The table below gives the elastic constant C11, density, mean nearest-neighbour distance and elastic constant C44 of 9 crystals of three elements, calculated with PET-OMAD-S in UPET.

| crystal | structure | C11 (GPa) | density (g/cm³) | mean nearest-neighbour distance (Å) | C44 (GPa) |
|---|---|---|---|---|---|
| Ta3WN4 | P-3m1 | 579.78 | 15.51 | 2.196 | 228.32 |
| Sc3GaO | Pm-3m | 201.78 | 4.61 | 2.328 | 58.92 |
| LuPd2Sn | Heusler | 142.81 | 11.59 | 2.867 | 47.13 |
| Pd2BiAs | P-6m2 | 126.42 | 10.50 | 2.681 | 20.23 |
| BaInAs | P6_3/mmc | 47.59 | 5.91 | 3.035 | 19.07 |
| ZnHgSe2 | R3m | 82.84 | 6.92 | 2.495 | 18.00 |
| SrCd2Ge2 | I4/mmm | 83.17 | 6.54 | 2.804 | 15.07 |
| Pb5Te4S | I4/mmm | 68.07 | 8.20 | 3.103 | 7.76 |
| InAuSb2 | P3m1 | 44.23 | 7.42 | 2.697 | 6.36 |

Crystals with a higher elastic constant C44 tend, on the whole, to have a higher elastic constant C11 as well. One departure from the trend involves BaInAs and SrCd2Ge2. The elastic constant C44 is 19.07 GPa for BaInAs and 15.07 GPa for SrCd2Ge2, whereas the elastic constant C11 is 47.59 GPa and 83.17 GPa respectively, so the elastic constant C11 of BaInAs is lower despite its higher elastic constant C44. The highest elastic constant C44 in the table belongs to Ta3WN4 (228.32 GPa). The lowest elastic constant C44 belongs to InAuSb2 (6.36 GPa).